We calculated the lattice parameter c and density of 8 crystals of space group P4_2/mnm using WC as implemented in GPAW. The table below collects the values.

| crystal | c (Å) | density (g/cm³) |
|---|---|---|
| BeO | 2.7055 | 2.85 |
| HfO2 | 3.2158 | 9.29 |
| WSe2 | 3.3261 | 9.00 |
| FeF2 | 3.3148 | 4.35 |
| TiO2 | 2.9471 | 4.26 |
| ZrO2 | 3.2337 | 5.40 |
| WO2 | 2.6768 | 10.90 |
| SnO2 | 3.2068 | 6.89 |

Among these crystals, WO2 had the highest density, at 10.90 g/cm³, and BeO the lowest, at 2.85 g/cm³. There was no obvious pattern connecting the lattice parameter c to the density in this set. Along the series TiO2 4.26 g/cm³, ZrO2 5.40 g/cm³, HfO2 9.29 g/cm³, in which one element moved down a group of the periodic table, the density rose at every step. HfO2 and ZrO2 had nearly the same lattice parameter c, 3.2158 Å and 3.2337 Å, but clearly different densities: 9.29 g/cm³ and 5.40 g/cm³.